For 12 crystals of three elements, the table reports formation energy, density and mean nearest-neighbour distance as obtained from calculations with LDA. These calculations were carried out in Quantum ESPRESSO. Mean atomic masses are fixed by the composition. They do not depend on the calculations.

```
crystal   structure  formation energy (eV/atom)  mean atomic mass (u)  density (g/cm³)  mean nearest-neighbour distance (Å)
La4AsP3       Pm-3m                       −1.55                  90.4            5.641                                2.986
La4TeS3       Pm-3m                       −2.05                  97.4            6.163                                2.972
In6As5P        P3m1                       −0.20                  91.2            5.623                                2.587
GeSeS          P3m1                       −0.23                  61.2            5.079                                2.456
Fe2CoCu        Pmmm                        0.11                  58.5            9.281                                2.392
Zn2GeS4       I-42m                       −0.68                  47.4            3.977                                2.240
ScSiO          R-3m                       −2.32                  29.7            3.530                                2.166
ZrTiN2         P3m1                       −2.14                  41.8            6.706                                2.162
Zr2Ti3N5       R-3m                       −2.14                  39.6            6.518                                2.140
MgNi3C        Pm-3m                       −0.18                  42.5            6.770                                2.022
V6PN2         P-31c                       −0.87                  40.5            6.015                                2.000
MgZrO3         Amm2                       −3.09                  32.7            3.958                                1.942
```

The data show a tendency for the mean nearest-neighbour distance and the mean atomic mass to move together. A crystal with a larger mean nearest-neighbour distance mostly has a higher mean atomic mass. A counterexample is found in ScSiO and MgNi3C. With 2.166 Å against 2.022 Å, ScSiO has the larger mean nearest-neighbour distance. With 29.7 u against 42.5 u, its mean atomic mass is still lower than that of MgNi3C. Of the crystals listed, La4AsP3 has the largest mean nearest-neighbour distance, at 2.986 Å. The smallest mean nearest-neighbour distance belongs to MgZrO3, at 1.942 Å.